# Calculated substitution energy and gap between filled and empty levels for tellurium-doped crystals

This table reports calculated substitution energy and gap between filled and empty levels for 15 tellurium-doped crystals. The calculations used r2SCAN+D3(BJ) in GPAW.

```
crystal   crystal structure                      defect  substitution energy (eV)  gap between filled and empty levels (eV)
SbSI                   Pnma  Te-doped, cell of 24 atoms                      1.71                                     0.335
BiSI                   Pnma  Te-doped, cell of 24 atoms                      1.85                                     0.568
Ga3InS4                P3m1  Te-doped, cell of 32 atoms                      1.02                                     1.624
Sn2SeS3                P3m1  Te-doped, cell of 36 atoms                      0.89                                     1.000
BiSeI                  Pnma  Te-doped, cell of 24 atoms                      1.82                                     0.511
WS2                P6_3/mmc  Te-doped, cell of 24 atoms                      6.43                                     0.113
W2Se3S                P-6m2  Te-doped, cell of 36 atoms                      0.96                                     0.506
Hf2Se3S                  Pm  Te-doped, cell of 24 atoms                      0.94                                     0.739
SnS2                 P6_3mc  Te-doped, cell of 54 atoms                      1.87                                     1.124
HfSnSe4               P-3m1  Te-doped, cell of 24 atoms                      0.89                                     0.471
SnSe2             CdI2 type  Te-doped, cell of 27 atoms                      0.57                                     0.800
HfSnSe3S               P3m1  Te-doped, cell of 24 atoms                      0.79                                     0.697
InSe               P6_3/mmc  Te-doped, cell of 32 atoms                      2.59                                     0.558
HfS2              CdI2 type  Te-doped, cell of 27 atoms                      1.56                                     1.128
HfSeS                P2_1/m  Te-doped, cell of 24 atoms                      1.47                                     0.901
```

The gap between filled and empty levels of Te-doped Ga3InS4, 1.624 eV, is the largest gap between filled and empty levels in the set. At the other end lies Te-doped WS2, with 0.113 eV. The gap between filled and empty levels shows no systematic dependence on the substitution energy among these crystals.

Defect energies are for neutral defects, with atoms exchanged against the pure elements.